## Table of densities of states near the Fermi level across crystals of space group Pm that contain silicon

For 8 crystals of space group Pm that contain silicon we calculated the densities of states near the Fermi level with r2SCAN+rVV10, using VASP. The results are collected in the table below. The structures used here were first relaxed with PBEsol. The tabulated values were then calculated on those fixed structures. Unlike the other columns, the mean atomic mass needs no calculation, since the formula alone determines it.

```
crystal,DOS within 0.2 eV of the Fermi level (states/eV per atom),mean atomic mass (u)
NiPdSiGe,0.24,66.5
Ni3Pd3Si2Ge,0.23,69.3
Pd4Si3Ge,0.23,72.8
Ti3Co2Pt2Si,0.51,85.0
NiPtIr2Si4,0.15,93.8
Ni2Pt2SiGe3,0.32,94.2
Pd3Pt2IrSi3,0.23,109.5
PdPt3Si2Ge2,0.23,111.6
```

No clear trend links density of states near the Fermi level to mean atomic mass in this set of crystals. Group the rows into the 5 crystals that contain palladium and the rest. The first group has a mean density of states near the Fermi level of 0.23 states/eV per atom, the second a mean of 0.33 states/eV per atom. Of the crystals listed, Ti3Co2Pt2Si has the highest density of states near the Fermi level (0.51 states/eV per atom) and NiPtIr2Si4 has the lowest density of states near the Fermi level (0.15 states/eV per atom).